The table lists the mean nearest-neighbour distance and maximum zone-centre phonon frequency without LO shift of 8 crystals of three elements, which we calculate with MACE-MPA-0 in MACE.

| crystal | structure | mean nearest-neighbour distance (Å) | max. phonon at Γ, no LO shift (cm⁻¹) |
|---|---|---|---|
| Zr3Si3N8 | P-6 | 1.8430 | 767 |
| Hf2V2N3 | R3m | 2.1254 | 513 |
| SiGe3Sn2 | P3m1 | 2.5285 | 304 |
| Al7Cu4Ir | Pmmm | 2.5335 | 437 |
| VCoS4 | Cmmm | 2.2349 | 360 |
| ScNbO4 | I4_1/a | 1.9558 | 758 |
| CoNiCu2 | Pmm2 | 2.4894 | 251 |
| CaOsS3 | Pnma | 2.4548 | 373 |

The maximum zone-centre phonon frequency without LO shift ranges from 251 cm⁻¹ for CoNiCu2 to 767 cm⁻¹ for Zr3Si3N8. Where the maximum zone-centre phonon frequency without LO shift is higher, the mean nearest-neighbour distance is usually smaller. An exception is Al7Cu4Ir, whose maximum zone-centre phonon frequency without LO shift of 437 cm⁻¹ is higher than that of VCoS4 (360 cm⁻¹), while its mean nearest-neighbour distance, 2.5335 Å, is larger than that of VCoS4, 2.2349 Å.